The following table gives the density of states near the Fermi level, lattice parameter a and density for 6 crystals of space group P4/nmm. The values are results of PBE+D3(BJ) calculations run in Quantum ESPRESSO.

| crystal | DOS within 0.2 eV of the Fermi level (states/eV per atom) | a (Å) | density (g/cm³) |
|---|---|---|---|
| CuSe | 0.671 | 3.70 | 6.64 |
| InBi | 0.263 | 4.91 | 9.16 |
| CuSnO2 | 0.374 | 3.82 | 6.16 |
| Sb2Te | 0.503 | 3.73 | 7.38 |
| Sb2Se | 0.430 | 3.59 | 7.01 |
| SnO | 0.035 | 3.84 | 6.38 |

In general, the density of states near the Fermi level is lower where the lattice parameter a is larger. The trend does not hold for all pairs. The lattice parameter a of CuSe is larger than that of Sb2Se (3.70 Å against 3.59 Å), but its density of states near the Fermi level is higher (0.671 states/eV per atom against 0.430 states/eV per atom).